Calculated elastic constant C12 and volume per atom of elemental crystals

The table lists the elastic constant C12 and volume per atom of 13 elemental crystals. All values were calculated with PBEsol in GPAW 26.7.0.

| crystal | structure | C12 (GPa) | volume per atom (Å³) |
|---|---|---|---|
| Re | fcc | 291 | 14.599 |
| Ta | P6/mmm | 185 | 18.037 |
| Au | fcc | 164 | 17.232 |
| C | diamond | 141 | 5.598 |
| Si | P6_3/mmc | 55 | 20.104 |
| Pb | hcp | 43 | 29.754 |
| Mg | fcc | 32 | 22.616 |
| Pb | diamond | 28 | 40.725 |
| Sb | R-3m | 28 | 29.618 |
| Ca | bcc | 18 | 40.550 |
| Ca | P6_3/mmc | 16 | 40.687 |
| Se | P3_121 | 11 | 23.887 |
| Na | I4/mmm | 8 | 36.281 |

The elastic constant C12 ranges from 8 GPa for Na to 291 GPa for Re. The elastic constant C12 tends to fall as the volume per atom rises. When the volume per atom is larger, the elastic constant C12 is mostly lower. An exception is Pb (diamond). Its volume per atom of 40.725 Å³ is larger than the 23.887 Å³ of Se. Its elastic constant C12 of 28 GPa is higher than the 11 GPa of Se.